## Mean nearest-neighbour distance and density for a set of crystals of space group P4/mmm

We calculate the mean nearest-neighbour distance and density of 12 crystals of space group P4/mmm. We use rev-vdW-DF2 and run the calculations in VASP 6.6.1. The table below shows the results. No calculation gives the mean atomic mass. We take it from the formula.

```
crystal    mean atomic mass (u)  mean nearest-neighbour distance (Å)  density (g/cm³)
AuHg2                    199.38                                2.905           13.378
TiTaPb2O6                 73.92                                2.147            9.493
CdFeO2                    50.06                                2.070            7.077
Zr2CN                     52.12                                2.317            6.941
TiPbSO2                   63.83                                2.238            6.879
GeSn3O4                   61.59                                2.384            6.458
Cd4SeS3                   78.10                                2.720            6.143
SrFeCO2                   37.49                                2.069            5.324
Ge2SeS                    64.07                                2.768            5.019
CaFeCO2                   27.99                                2.029            4.232
Na2BrCl                   40.33                                2.889            2.773
NiSiH6                    11.60                                1.608            2.279
```

The mean nearest-neighbour distance ranges from 1.608 Å for NiSiH6 to 2.905 Å for AuHg2. Crystals with a higher mean atomic mass mostly have a larger mean nearest-neighbour distance as well. Na2BrCl has a mean atomic mass of 40.33 u and a mean nearest-neighbour distance of 2.889 Å. TiTaPb2O6 has a higher mean atomic mass, 73.92 u. Its mean nearest-neighbour distance, 2.147 Å, is nonetheless smaller. This pair goes against the trend. TiPbSO2 and Ge2SeS match closely in mean atomic mass, at 63.83 u and 64.07 u. In mean nearest-neighbour distance they differ clearly, with 2.238 Å and 2.768 Å.